Results for point defects in crystals that contain sulfur: gap between filled and empty levels and maximum atomic spin moment

Below are 8 point defects in crystals that contain sulfur with their gap between filled and empty levels and maximum atomic spin moment. The values come from calculations with HSE06+D3(BJ), run in the unnamed plane-wave code. The crystal structures used here were relaxed beforehand with r2SCAN+D3(BJ).

| crystal | crystal structure | defect | gap between filled and empty levels (eV) | max. spin moment of an atom (μB) |
|---|---|---|---|---|
| GeS2 | P4_2/nmc | Cr-doped, cell of 24 atoms | 0.86 | 2.11 |
| Ti2Sn3Se4S6 | P3m1 | S vacancy (site 2 of 6), cell of 44 atoms | 0.00 | 0.60 |
| Pt2Sn3S10 | C2/m | As-doped, cell of 45 atoms | 0.45 | 0.36 |
| As2S3 | P2_1/c | Cd-doped, cell of 40 atoms | 0.96 | 0.29 |
| MoS2 | R3m | Bi-doped, cell of 36 atoms | 0.16 | 0.28 |
| Al3Ga5Se4S4 | P3m1 | Sb-doped, cell of 48 atoms | 0.17 | 0.21 |
| SiS2 | P2_1/c | Sb-doped, cell of 36 atoms | 1.12 | 0.21 |
| AlGa7Se5S3 | P3m1 | Ge-doped, cell of 48 atoms | 0.23 | 0.17 |

The gap between filled and empty levels ranges from 0.00 eV for the S vacancy in Ti2Sn3Se4S6 to 1.12 eV for Sb-doped SiS2. No clear link between maximum atomic spin moment and gap between filled and empty levels appears in these data.